## Calculated volume per atom and band gap of crystals of space group Amm2 that contain sodium

Calculations with LDA in VASP gave the volume per atom and band gap of 8 crystals of space group Amm2 that contain sodium, which are collected in this table.

```
crystal    volume per atom (Å³)  band gap (eV)
Cs4Ba3Na5                55.431            0.0
Cs4Ba5Na3                59.974            0.0
Na5LiS6                  19.915            0.5
KNa5S6                   22.007            0.7
CsNa5S6                  23.602            0.7
RbNa5S6                  22.718            0.7
NaLaZr2O6                13.586            3.3
Na2TaNbO6                15.939            3.7
```

In most cases, a larger volume per atom went with a smaller band gap. CsNa5S6 and Na5LiS6 went against this. With a volume per atom of 23.602 Å³, CsNa5S6 exceeded Na5LiS6, at 19.915 Å³, yet the band gap of CsNa5S6 was 0.7 eV and thus larger than the 0.5 eV of Na5LiS6. Splitting the table into the 3 crystals that contain caesium and the rest gave mean band gaps of 0.2 eV and 1.8 eV.